**Crystals of three elements: formation energy, maximum zone-centre phonon frequency without LO shift, density and mean nearest-neighbour distance**

The table below lists formation energy, maximum zone-centre phonon frequency without LO shift, density and mean nearest-neighbour distance for 12 crystals of three elements. All values were calculated with r2SCAN in the unnamed plane-wave code.

| crystal | formation energy (eV/atom) | max. phonon at Γ, no LO shift (cm⁻¹) | density (g/cm³) | mean nearest-neighbour distance (Å) |
|---|---|---|---|---|
| Na3CrBr6 (P-31c) | -1.61 | 276.60 | 3.472 | 2.6520 |
| Ga2PN (P3m1) | -0.29 | 577.74 | 4.908 | 2.0668 |
| TiGeO4 (Cmmm) | -2.56 | 826.41 | 5.166 | 1.9063 |
| ScInN2 (Cm) | -1.00 | 637.37 | 5.228 | 2.1152 |
| ScInO3 (R32) | -2.81 | 627.20 | 5.636 | 2.0974 |
| ZnHg2Te3 (Imm2) | -0.31 | 170.49 | 7.128 | 2.7143 |
| Zn2HgTe3 (I2_12_12_1) | -0.30 | 183.67 | 7.129 | 2.7214 |
| Hg3TeS2 (P3m1) | -0.18 | 268.03 | 7.562 | 2.6032 |
| Nb4Se3S (P-6m2) | -0.81 | 369.95 | 7.625 | 2.5514 |
| HfTiO4 (P-4m2) | -3.43 | 701.93 | 7.677 | 1.9748 |
| Mo6As5P (P-62m) | -0.34 | 362.39 | 8.564 | 2.5080 |
| AgPd2Sn (P4/mmm) | -0.32 | 186.54 | 10.808 | 2.8022 |

Crystals with a higher maximum zone-centre phonon frequency without LO shift mostly have a smaller mean nearest-neighbour distance. It is a tendency, not a strict rule. ScInN2 is one case that doesn't fit. Its maximum zone-centre phonon frequency without LO shift of 637.37 cm⁻¹ is higher than the 577.74 cm⁻¹ of Ga2PN. Its mean nearest-neighbour distance of 2.1152 Å is larger than the 2.0668 Å of Ga2PN.